### Crystals of space group I-4m2 compared by Poisson's ratio, Young's modulus and elastic constant C11

The table lists the Poisson's ratio, Young's modulus and elastic constant C11 of 18 crystals of space group I-4m2, calculated with PBE in VASP.

```
crystal       Poisson's ratio  Young's modulus (GPa)  C11 (GPa)
TiSi4C5                  0.27                  275.8      433.2
LaTaSi2O8                0.33                  181.3      321.6
ZrNiRuSi2                0.28                  236.5      279.2
NbAl2Ni                  0.35                  127.0      181.2
AlGa2P3                  0.24                  123.1      153.8
Ga3AsP2                  0.23                  116.6      142.5
Al2Ga3Sb2As3             0.24                   85.8      107.6
Ga3BiP2                  0.27                   79.5      106.6
Zn3TeS2                  0.30                   71.6      105.1
In5AsP4                  0.28                   76.4      103.4
In5As2P3                 0.28                   72.5       98.4
AlIn2SbAs2               0.28                   65.0       88.5
CdHg4S5                  0.36                   43.2       78.4
Cd3TeS2                  0.35                   41.2       74.0
Hg3TeS2                  0.37                   35.0       69.9
In5Sb4As                 0.28                   51.0       69.1
Cd3Te2S                  0.34                   37.7       64.8
Cd2HgTe3                 0.33                   34.8       56.1
```

Where the elastic constant C11 is higher, the Young's modulus is mostly higher too. Compare Cd3TeS2 with In5Sb4As: the elastic constant C11 is 74.0 GPa and 69.1 GPa respectively, so Cd3TeS2 has the higher elastic constant C11, yet its Young's modulus is lower (41.2 GPa against 51.0 GPa). In the series Zn3TeS2 71.6 GPa, Cd3TeS2 41.2 GPa, Hg3TeS2 35.0 GPa, only one element changes, going down a group, and the Young's modulus falls at each step. TiSi4C5 has the highest Young's modulus in the table (275.8 GPa) and Cd2HgTe3 the lowest (34.8 GPa).